With LDA in ABINIT, the band gaps were calculated for 6 crystals of space group Pmn2_1. The results are listed in the table. Before these calculations, the structures had been relaxed with r2SCAN. No calculation gives the mean atomic mass. It is read from the formula.

| crystal | band gap (eV) | mean atomic mass (u) |
|---|---|---|
| InBAsP | 0.148 | 58 |
| AlInAsP | 1.034 | 62 |
| Zn3MoN4 | 2.142 | 44 |
| GaInAsP | 0.259 | 73 |
| In2AsP | 0.000 | 84 |
| Ti2PdPtSi2 | 0.000 | 76 |

In most cases, a higher mean atomic mass goes with a smaller band gap. Exceptions may occur. AlInAsP is an exception. Its mean atomic mass is higher than that of InBAsP (62 u against 58 u). Yet its band gap, 1.034 eV, is larger than that of InBAsP, 0.148 eV.